## Computed distance to the site's neighbours and change in volume per atom for point defects in crystals that contain molybdenum

For 12 point defects in crystals that contain molybdenum, the distance to the site's neighbours and change in volume per atom given in the table were obtained from r2SCAN+D3(BJ)-ATM calculations performed with the unnamed code.

\begin{tabular}{lrrrr}
\hline
crystal & crystal structure & defect & mean distance to neighbours (Å) & change in volume (\%) \\
\hline
WMoS4 & P-6m2 & 25\% V & 2.35 & -1.28 \\
WMo3S8 & Cm & Sc-doped, cell of 48 atoms & 2.51 & 0.67 \\
WMoSeS3 & P3m1 & 11.1\% Bi & 2.65 & 2.14 \\
Hf3MoN4 & Pmn2\_1 & 16.7\% Nb & 2.23 & -1.40 \\
NbMo3S8 & P-6m2 & 12.5\% P & 2.40 & -0.40 \\
WMo3SeS7 & P3m1 & P-doped, cell of 48 atoms & 2.41 & -0.45 \\
MoSe2 & P6\_3/mmc & Ga-doped, cell of 24 atoms & 2.57 & 1.88 \\
ZrMoS4 & P-6m2 & I-doped, −1.6\% biaxial strain in the (0001) plane, cell of 24 atoms & 2.94 & 3.70 \\
TaV2MoSi4 & Pmm2 & 12.5\% Zr & 2.85 & 2.51 \\
VMo3S8 & Imm2 & W-doped, cell of 24 atoms & 2.39 & 0.17 \\
Ta3Mo3N4 & P4mm & 12.5\% O & 2.22 & 0.13 \\
Mo3Se4 & R-3 & 3.12\% Te & 2.74 & 0.35 \\
\hline
\end{tabular}

In general, a larger change in volume per atom goes along with a larger distance to the site's neighbours in this set. For Ga-doped MoSe2 and Mo3Se4 with 3.12% Te the tendency does not hold. With 1.88 %, the change in volume per atom of Ga-doped MoSe2 is larger than the 0.35 % of Mo3Se4 with 3.12% Te, yet its distance to the site's neighbours, 2.57 Å, is smaller than 2.74 Å. Among the crystals in the table, I-doped ZrMoS4 has the largest distance to the site's neighbours (2.94 Å), whereas Ta3Mo3N4 with 12.5% O has the smallest (2.22 Å).